For 16 crystals of space group C2/m, the minimum direct gap, volume per atom and formation energy were calculated with LDA using CP2K 2026.2, and the results are collected in the table below. Mean atomic masses are included for reference. They are fixed by the composition and do not come from the calculations.

```
crystal     mean atomic mass (u)  minimum direct gap (eV)  volume per atom (Å³)  formation energy (eV/atom)
ZrTiO4                     33.85                     3.02                12.492                     -3.5260
TiO2                       26.62                     2.96                11.515                     -3.3956
ScGaO3                     32.54                     4.05                10.695                     -2.9568
Sc2AlN3                    26.49                     1.15                 9.991                     -2.0779
YSc6InN8                   36.59                     0.25                11.490                     -2.0310
Y2ScAl2N5                  34.68                     1.35                11.434                     -1.8003
Ge3PbO8                    46.09                     0.76                10.006                     -1.7174
ScIn3Cu4O8                 48.22                     0.78                13.156                     -1.6136
Sc2AlInN4                  35.97                     1.79                10.593                     -1.5195
AlIn3Cu4O8                 47.10                     0.71                12.510                     -1.5097
Sc4Te3Se3                  79.95                     0.24                25.724                     -1.4683
ScAl2Ga2N5                 30.84                     2.21                 9.161                     -1.2369
Bi4NClO4                   94.94                     0.45                17.289                     -0.8222
InBiSe3                   112.14                     0.33                25.762                     -0.4063
Ga3Te2Se                   90.56                     0.74                27.669                     -0.3989
Si5Ge                      35.51                     0.57                19.885                      0.0175
```

Of the crystals listed, ScGaO3 has the largest minimum direct gap, at 4.05 eV, and Sc4Te3Se3 the smallest minimum direct gap, at 0.24 eV. Crystals with a higher mean atomic mass tend, on the whole, to have a smaller minimum direct gap.

One departure from the trend involves Ga3Te2Se and YSc6InN8. The mean atomic mass is 90.56 u for Ga3Te2Se and 36.59 u for YSc6InN8, whereas the minimum direct gap is 0.74 eV and 0.25 eV respectively, so the minimum direct gap of Ga3Te2Se is larger despite its higher mean atomic mass. In the same way, although the mean atomic mass of ZrTiO4 (33.85 u) is higher than that of Sc2AlN3 (26.49 u), the minimum direct gap of ZrTiO4 (3.02 eV) is larger than that of Sc2AlN3 (1.15 eV). Averaged over the 3 crystals that contain gallium, the minimum direct gap is 2.33 eV. For the remaining crystals the average is 1.10 eV.